### Maximum shift of a host atom, outward shift of the neighbours and defect formation energy of point defects in crystals that contain mercury

For each of 16 point defects in crystals that contain mercury, the maximum shift of a host atom, outward shift of the neighbours and defect formation energy were calculated using PBEsol as implemented in Quantum ESPRESSO 7.5, and the results are collected in the following table.

```
crystal      crystal structure                                                                               defect  max. shift of a host atom (Å)  mean outward shift of neighbours (Å)  defect formation energy (eV)
Zr3Hg                    Pm-3n                                                  Zr-on-Hg antisite, cell of 32 atoms                           0.04                                -0.002                           2.0
LaTlHg2                Heusler                                                  Tl-on-La antisite, cell of 32 atoms                           0.09                                -0.093                           1.8
V6HgGe                    Pm-3                                                  Hg-on-Ge antisite, cell of 32 atoms                           0.13                                 0.121                           1.7
CsHgF3                  P4/mmm                Cs vacancy, −1.2% biaxial strain in the (001) plane, cell of 29 atoms                           0.16                                 0.150                           5.0
HgPt10Si2Pb               Pmmm                                    Pb-on-Pt antisite (site 3 of 4), cell of 28 atoms                           0.23                                 0.079                           0.6
CdHg3Se4                 P-42m  Hg vacancy (site 2 of 2), −0.5% biaxial strain in the (001) plane, cell of 31 atoms                           0.28                                -0.275                           2.0
Hg6Te5Se                  P3m1                                           Hg vacancy (site 2 of 6), cell of 35 atoms                           0.32                                -0.306                           1.4
Zn2CdHg3Te6               P3m1                                           Zn vacancy (site 2 of 2), cell of 35 atoms                           0.43                                -0.110                           2.0
Hg6Te5S                   P3m1                                     S-on-Hg antisite (site 1 of 6), cell of 36 atoms                           0.57                                -0.032                           2.0
Cd3HgTe2Se2               P3m1                                 Te vacancy (next to 1 Cd and 3 Hg), cell of 31 atoms                           0.74                                -0.351                           1.8
TiHg4GeSe8                  C2                                           Se vacancy (site 3 of 4), cell of 27 atoms                           1.00                                -0.632                           1.6
HgPbS2                     R3m                                                         Hg vacancy, cell of 27 atoms                           1.04                                 0.116                           2.0
Cd2HgS3                   P3m1                                            S vacancy (site 4 of 6), cell of 35 atoms                           1.14                                -0.378                           2.1
Sr4CdHgGe2                R-3m                           Sr vacancy (next to 3 Cd, 4 Ge and 1 Hg), cell of 31 atoms                           1.37                                -0.756                           1.0
ZnHgS2                  P6_3mc                                  S vacancy (next to 1 Hg and 3 Zn), cell of 31 atoms                           1.53                                -0.155                           2.2
CdHg2Te3                  P3m1                                 Te vacancy (next to 1 Cd and 3 Hg), cell of 23 atoms                           3.86                                -0.659                           1.4
```

The values of maximum shift of a host atom span the interval between 0.04 Å, for the Zr-on-Hg antisite in Zr3Hg, and 3.86 Å, for the Te vacancy in CdHg2Te3. There is a general tendency for the maximum shift of a host atom to decrease as the outward shift of the neighbours increases. The Hg vacancy in HgPbS2 and the Hg vacancy in CdHg3Se4 provide a counterexample. The outward shift of the neighbours of the Hg vacancy in HgPbS2 is larger (0.116 Å against -0.275 Å), but the maximum shift of a host atom of the Hg vacancy in HgPbS2 is larger (1.04 Å against 0.28 Å). A comparison of the S vacancy in ZnHgS2 with the Se vacancy in TiHg4GeSe8 gives a further counter-example. Despite its larger outward shift of the neighbours (-0.155 Å, against -0.632 Å for the Se vacancy in TiHg4GeSe8), the S vacancy in ZnHgS2 shows a maximum shift of a host atom of 1.53 Å, which is larger than the value of 1.00 Å obtained for the Se vacancy in TiHg4GeSe8.

The defect energies correspond to neutral defects, referenced to the pure elements for any atoms added or removed.